**Formation energy and product of resistivity and mean free path for a set of crystals of two elements**

For 14 crystals of two elements, the formation energy and product of resistivity and mean free path were calculated in VASP at the PBEsol level and are listed below.

\begin{tabular}{lrr}
\hline
crystal & formation energy (eV/atom) & resistivity × mean free path (×10⁻¹⁶ Ω m²) \\
\hline
Si5C (P3m1) & 0.267 & 53.88 \\
NiAg2 (I4/mmm) & 0.179 & 8.55 \\
CuAg (WC type) & 0.130 & 7.77 \\
CrAl2 (P6/mmm) & 0.060 & 11.26 \\
CrFe (P4/mmm) & 0.034 & 9.74 \\
CuAu3 (Cmmm) & 0.004 & 8.77 \\
WMo3 (R-3m) & -0.004 & 6.55 \\
FeCo (CsCl type) & -0.026 & 7.12 \\
ZrCu (P4/nmm) & -0.132 & 10.41 \\
VSb2 (I4/mcm) & -0.133 & 15.04 \\
AlCo3 (Cu3Au type) & -0.182 & 7.75 \\
Ta2Ni (I4/mcm) & -0.243 & 9.84 \\
Ta2B (I4/mcm) & -0.558 & 11.49 \\
ScSe (NiAs type) & -1.676 & 14.71 \\
\hline
\end{tabular}

Formation energy and product of resistivity and mean free path do not appear to be related in any clear way here.